# Computed volume per atom and net spin moment per atom for crystals of space group C2/m

With PBE+U in VASP, the volume per atom and net spin moment per atom were calculated for 10 crystals of space group C2/m, and the table collects the results. The mean atomic mass is not a result of the calculations but follows from the formula.

| crystal | volume per atom (Å³) | net moment per atom (μB) | mean atomic mass (u) |
|---|---|---|---|
| Rb2LiNi3F12 | 14.2 | 0.06 | 32.3 |
| Ti3MnIn2O9 | 13.0 | 0.33 | 38.1 |
| Mg2VFe3O8 | 11.1 | 0.21 | 28.2 |
| Fe3Bi2SbO9 | 12.6 | 0.00 | 56.7 |
| Cs2Cr6O13 | 13.3 | 0.57 | 37.4 |
| Li3FeNi4O8 | 9.0 | 0.69 | 27.5 |
| KV2MoO8 | 17.3 | 0.00 | 30.4 |
| SrZrV2O8 | 16.2 | 0.00 | 34.1 |
| Li2Mn3AsO8 | 10.8 | 0.29 | 27.3 |
| Rb4K2Fe2O5 | 22.5 | 0.00 | 47.1 |

- As a tendency, crystals whose volume per atom is larger have a smaller net spin moment per atom.
- An exception is Cs2Cr6O13: its volume per atom is larger than that of Mg2VFe3O8 (13.3 Å³ against 11.1 Å³), yet its net spin moment per atom is larger (0.57 μB against 0.21 μB).
- Rb2LiNi3F12 and Fe3Bi2SbO9 form another exception. Although the volume per atom of Rb2LiNi3F12 is larger (14.2 Å³ against 12.6 Å³), its net spin moment per atom is larger (0.06 μB against 0.00 μB).